**Poisson's ratio and transverse speed of sound of crystals of space group P2/m**

This entry holds the Poisson's ratio and transverse speed of sound of 11 crystals of space group P2/m, as calculated with PET-OMat-S in UPET.

| crystal | Poisson's ratio | transverse speed of sound (km/s) |
|---|---|---|
| ZnCo3F8 | 0.3374 | 2.81 |
| TiNi2RuSi8 | 0.3258 | 3.41 |
| Al2CoNi | 0.3151 | 3.39 |
| Na4MnNiCl8 | 0.3043 | 2.18 |
| Ba2Mg3Hf2Co2 | 0.2872 | 1.81 |
| Ta8NbWC10 | 0.2729 | 3.55 |
| Al5Cu2Ru3 | 0.2645 | 3.59 |
| Cr7W | 0.2632 | 3.58 |
| CaScBiTe2Se2 | 0.2402 | 2.01 |
| CaY2Te2Se2 | 0.2357 | 2.23 |
| Ge3C | 0.2326 | 2.92 |

The Poisson's ratio is highest for ZnCo3F8, with 0.3374, and lowest for Ge3C, with 0.2326. Across these crystals, the Poisson's ratio does not follow the transverse speed of sound in any obvious way. The mean Poisson's ratio is 0.3151 for the 3 crystals that contain nickel and 0.2667 for the rest.

Whether all of these crystals can be made is not something these calculations can tell. Some exist only on paper.